Table of band gap and maximum atomic spin moment for crystals of space group C2/m

The band gap and maximum atomic spin moment given here for 6 crystals of space group C2/m are calculated values, obtained with LDA+U in VASP 6.6.1. Relaxation of the crystal structures had been carried out with PBEsol before these calculations.

| crystal | band gap (eV) | max. spin moment of an atom (μB) |
|---|---|---|
| Ti2NbMoO8 | 0.00 | 1.9 |
| VO2 | 0.00 | 1.1 |
| MnBi2Se4 | 0.53 | 4.4 |
| Cs2CrFeCl6 | 0.72 | 3.7 |
| Ca3MnO4 | 2.39 | 4.6 |
| Mg3MnO4 | 2.59 | 4.6 |

Averaged over the 3 crystals that contain manganese, the maximum atomic spin moment is 4.5 μB, compared with 2.2 μB for the rest of the table. In most cases, the band gap is larger where the maximum atomic spin moment is larger. The tendency is not followed by MnBi2Se4 and Cs2CrFeCl6. Although the maximum atomic spin moment of MnBi2Se4 is larger (4.4 μB against 3.7 μB), its band gap is smaller than that of Cs2CrFeCl6 (0.53 eV against 0.72 eV).